Point defects in crystals that contain cadmium: outward shift of the neighbours and maximum shift of a host atom

For 10 point defects in crystals that contain cadmium, the table gives the outward shift of the neighbours and maximum shift of a host atom as calculated with PET-MAD-S 1.6 in UPET.

```
crystal	crystal structure	defect	mean outward shift of neighbours (Å)	max. shift of a host atom (Å)
ZnCd5Hg2Se8	Cm	Se vacancy (site 2 of 8), cell of 31 atoms	-0.20	1.0
CdS	wurtzite	S vacancy, cell of 35 atoms	-0.29	0.7
Cd4HgS5	R3m	S vacancy (site 1 of 5), cell of 29 atoms	-0.29	0.7
CdSnSb2	P3m1	Sb vacancy (next to 3 Cd and 1 Sn), cell of 35 atoms	0.11	0.5
Cd3Os4Si3	C2/m	Si vacancy (next to 2 Cd, 5 Os and 5 Si), cell of 29 atoms	-0.06	0.3
CdPb4Te4S	R3m	Cd-on-Pb antisite (site 1 of 4), cell of 30 atoms	-0.18	0.3
Li4In2CdPd	R3m	Cd vacancy, cell of 31 atoms	-0.03	0.1
HgCdSe2	R3m	Se-on-Hg antisite, cell of 28 atoms	0.04	0.1
CdHg2Te3	C2	Cd-on-Hg antisite, −1.2% biaxial strain in the (001) plane, cell of 24 atoms	0.00	0.1
Be4CdCu	F-43m	Cu-on-Be antisite, cell of 24 atoms	0.02	0.0
```

Outward shift of the neighbours and maximum shift of a host atom mostly run opposite: a larger outward shift of the neighbours usually comes with a smaller maximum shift of a host atom. The Sb vacancy in CdSnSb2 and the Cd vacancy in Li4In2CdPd are an exception. With 0.11 Å against −0.03 Å, the Sb vacancy in CdSnSb2 has the larger outward shift of the neighbours, yet its maximum shift of a host atom of 0.5 Å is larger than the 0.1 Å of the Cd vacancy in Li4In2CdPd. The Se vacancy in ZnCd5Hg2Se8 tops the table in maximum shift of a host atom with 1.0 Å, while the Cu-on-Be antisite in Be4CdCu is at the bottom with 0.0 Å.